## Crystals of three elements: Fermi velocity, degree of spin polarisation near the Fermi level and net spin moment per atom

The table below lists the Fermi velocity, degree of spin polarisation near the Fermi level and net spin moment per atom of 9 crystals of three elements, all calculated with TPSS in VASP 6.6.1. Before these calculations, the structures were relaxed with a different method, PBEsol.

\begin{tabular}{lrrr}
\hline
crystal & mean Fermi velocity (×10⁵ m/s) & degree of spin polarisation (\%) & net moment per atom (μB) \\
\hline
Fe2CoNi (Pmmm) & 3.163 & 55 & 1.82 \\
InCo2Ni (I4/mmm) & 2.558 & 71 & 0.79 \\
Nb2CrFe (P4/mmm) & 3.152 & 21 & 0.09 \\
MnCoS2 (R-3m) & 4.220 & 5 & 1.40 \\
CoNi2Ru (P-6m2) & 2.579 & 35 & 0.67 \\
Fe2CoCu (Cmmm) & 3.262 & 43 & 1.64 \\
CoHgO2 (R3m) & 2.179 & 70 & 0.25 \\
MnNiSb (half-Heusler) & 8.353 & 95 & 1.33 \\
Co2NiCu (I4/mmm) & 2.839 & 71 & 0.97 \\
\hline
\end{tabular}

There is a tendency for the net spin moment per atom and the Fermi velocity to rise together: crystals with a larger net spin moment per atom usually have a higher Fermi velocity. One exception: Fe2CoNi has a larger net spin moment per atom than MnNiSb (1.82 μB against 1.33 μB), while its Fermi velocity is lower (3.163 ×10⁵ m/s against 8.353 ×10⁵ m/s). The same kind of exception appears with InCo2Ni and Nb2CrFe. Here InCo2Ni is the one with the larger net spin moment per atom, 0.79 μB as opposed to 0.09 μB, yet the Fermi velocity of InCo2Ni, 2.558 ×10⁵ m/s, is lower than the 3.152 ×10⁵ m/s found for Nb2CrFe.